Computed Fermi velocity and density of states near the Fermi level for a set of crystals of three elements

Calculations with r2SCAN in VASP supply the Fermi velocity and density of states near the Fermi level of the 15 crystals of three elements gathered in the following table. Prior to the calculations, PBEsol was used to relax the crystal structures. The mean atomic mass in the table is not a result of the calculations but follows from the formula.

```json
[
  {"crystal": "AlNi2Cu", "structure": "Pmm2", "mean atomic mass (u)": 52, "mean Fermi velocity (×10⁵ m/s)": 4.166, "DOS within 0.2 eV of the Fermi level (states/eV per atom)": 0.519},
  {"crystal": "VWC2", "structure": "Pmm2", "mean atomic mass (u)": 65, "mean Fermi velocity (×10⁵ m/s)": 3.096, "DOS within 0.2 eV of the Fermi level (states/eV per atom)": 0.700},
  {"crystal": "AlCuIr2", "structure": "P4/mmm", "mean atomic mass (u)": 119, "mean Fermi velocity (×10⁵ m/s)": 3.190, "DOS within 0.2 eV of the Fermi level (states/eV per atom)": 0.905},
  {"crystal": "TiSnS", "structure": "P3m1", "mean atomic mass (u)": 66, "mean Fermi velocity (×10⁵ m/s)": 4.218, "DOS within 0.2 eV of the Fermi level (states/eV per atom)": 0.530},
  {"crystal": "MnRh2Ge", "structure": "Heusler", "mean atomic mass (u)": 83, "mean Fermi velocity (×10⁵ m/s)": 5.674, "DOS within 0.2 eV of the Fermi level (states/eV per atom)": 0.291},
  {"crystal": "MgCdAg2", "structure": "Heusler", "mean atomic mass (u)": 88, "mean Fermi velocity (×10⁵ m/s)": 14.401, "DOS within 0.2 eV of the Fermi level (states/eV per atom)": 0.249},
  {"crystal": "Co2MoSi", "structure": "Heusler", "mean atomic mass (u)": 60, "mean Fermi velocity (×10⁵ m/s)": 3.311, "DOS within 0.2 eV of the Fermi level (states/eV per atom)": 0.292},
  {"crystal": "InAgBi", "structure": "Imm2", "mean atomic mass (u)": 144, "mean Fermi velocity (×10⁵ m/s)": 9.710, "DOS within 0.2 eV of the Fermi level (states/eV per atom)": 0.419},
  {"crystal": "Mn2PI", "structure": "P3m1", "mean atomic mass (u)": 67, "mean Fermi velocity (×10⁵ m/s)": 1.868, "DOS within 0.2 eV of the Fermi level (states/eV per atom)": 0.872},
  {"crystal": "TiRu2W", "structure": "P4/mmm", "mean atomic mass (u)": 108, "mean Fermi velocity (×10⁵ m/s)": 4.806, "DOS within 0.2 eV of the Fermi level (states/eV per atom)": 0.653},
  {"crystal": "ZrNi2Sb", "structure": "Heusler", "mean atomic mass (u)": 83, "mean Fermi velocity (×10⁵ m/s)": 6.637, "DOS within 0.2 eV of the Fermi level (states/eV per atom)": 0.333},
  {"crystal": "TiSnO", "structure": "P3m1", "mean atomic mass (u)": 61, "mean Fermi velocity (×10⁵ m/s)": 4.507, "DOS within 0.2 eV of the Fermi level (states/eV per atom)": 0.421},
  {"crystal": "Ti2RhRu", "structure": "P4/mmm", "mean atomic mass (u)": 75, "mean Fermi velocity (×10⁵ m/s)": 4.089, "DOS within 0.2 eV of the Fermi level (states/eV per atom)": 0.699},
  {"crystal": "ZrTaSi2", "structure": "Immm", "mean atomic mass (u)": 82, "mean Fermi velocity (×10⁵ m/s)": 6.544, "DOS within 0.2 eV of the Fermi level (states/eV per atom)": 0.418},
  {"crystal": "PdGeO2", "structure": "R-3m", "mean atomic mass (u)": 53, "mean Fermi velocity (×10⁵ m/s)": 2.513, "DOS within 0.2 eV of the Fermi level (states/eV per atom)": 0.591}
]
```

Of the crystals listed, AlCuIr2 has the highest density of states near the Fermi level, 0.905 states/eV per atom, and MgCdAg2 the lowest, 0.249 states/eV per atom. Broadly, the density of states near the Fermi level and the Fermi velocity move in opposite directions, with some exceptions. An exception appears with TiRu2W and Co2MoSi. Although TiRu2W has the higher density of states near the Fermi level (0.653 states/eV per atom against 0.292 states/eV per atom), its Fermi velocity of 4.806 ×10⁵ m/s is higher than the 3.311 ×10⁵ m/s of Co2MoSi. InAgBi and MnRh2Ge likewise run against the tendency, since InAgBi combines a higher density of states near the Fermi level (0.419 states/eV per atom versus 0.291 states/eV per atom for MnRh2Ge) with a Fermi velocity of 9.710 ×10⁵ m/s, which is higher than the 5.674 ×10⁵ m/s found for MnRh2Ge.